### Crystals of space group P6_3/mmc that contain carbon and their calculated formation energy, density and volume per atom

Table 1 gives calculated values of formation energy, density and volume per atom for 11 crystals of space group P6_3/mmc that contain carbon. The calculations used MACE-MPA-0 and were run in MACE. Mean atomic masses are fixed by the composition. They do not depend on the calculations.

| crystal | formation energy (eV/atom) | density (g/cm³) | mean atomic mass (u) | volume per atom (Å³) |
|---|---|---|---|---|
| EuC6 | -0.188 | 4.89 | 32.00 | 10.87 |
| V4AlC3 | -0.541 | 5.32 | 33.35 | 10.41 |
| Ti2AlC | -0.739 | 4.04 | 33.68 | 13.85 |
| Zr2Al3C4 | -0.533 | 4.75 | 34.60 | 12.09 |
| BaCO3 | -2.347 | 4.48 | 39.47 | 14.62 |
| MoC | -0.060 | 8.70 | 53.98 | 10.30 |
| Zr2CS | -1.380 | 6.06 | 56.63 | 15.51 |
| Zr3C2 | -0.709 | 6.22 | 59.54 | 15.90 |
| Nb3C2 | -0.381 | 7.42 | 60.55 | 13.55 |
| Mo2GeC | -0.118 | 8.97 | 69.14 | 12.79 |
| Ta4AlC3 | -0.631 | 12.90 | 98.35 | 12.66 |

Of the crystals listed, Zr3C2 has the largest volume per atom, at 15.90 Å³. The smallest volume per atom belongs to MoC, at 10.30 Å³. Where the formation energy is higher, the volume per atom is usually smaller. A counterexample is found in Mo2GeC and V4AlC3. With -0.118 eV/atom against -0.541 eV/atom, Mo2GeC has the higher formation energy. With 12.79 Å³ against 10.41 Å³, its volume per atom is still larger than that of V4AlC3. The comparison of Zr3C2 with BaCO3 gives a further counterexample. Although Zr3C2 has a higher formation energy than BaCO3 (-0.709 eV/atom against -2.347 eV/atom), its volume per atom is larger (15.90 Å³ against 14.62 Å³). Crystals that contain zirconium number 3 in this table. Their mean volume per atom is 14.50 Å³, compared with 12.38 Å³ for the others.